## Mean nearest-neighbour distance, band gap and formation energy of crystals that contain sulfur: calculated values

Listed below are 8 crystals that contain sulfur with their mean nearest-neighbour distance, band gap and formation energy, calculated in SIESTA at the vdW-DF level.

| crystal | structure | mean nearest-neighbour distance (Å) | band gap (eV) | formation energy (eV/atom) |
|---|---|---|---|---|
| Li4GeS2O2 | Cmcm | 2.0690 | 1.63 | -1.569 |
| NbWS4 | P-6m2 | 2.4841 | 0.00 | -1.174 |
| HfS2 | Pca2_1 | 2.5543 | 1.30 | -1.679 |
| Zr3HfS8 | P-4m2 | 2.5625 | 0.93 | -1.587 |
| Li8Ge2SO7 | Pm | 1.9265 | 2.59 | -1.946 |
| LaAuS2 | Pnnm | 2.5431 | 1.88 | -1.565 |
| LaSO | Cmce | 2.3463 | 1.53 | -2.913 |
| ZnHg3Se2S2 | P3m1 | 2.5834 | 0.00 | -0.493 |

Crystals with a larger band gap tend to have a smaller mean nearest-neighbour distance. The tendency does not hold for HfS2 compared with NbWS4. Although the band gap of HfS2 is larger, at 1.30 eV against 0.00 eV, its mean nearest-neighbour distance of 2.5543 Å is larger than the 2.4841 Å of NbWS4. Averaged over the 3 crystals that contain oxygen, the band gap is 1.92 eV. For the remaining crystals it is 0.82 eV. These results do not establish that all listed crystals can be made, and some of them are known only on paper.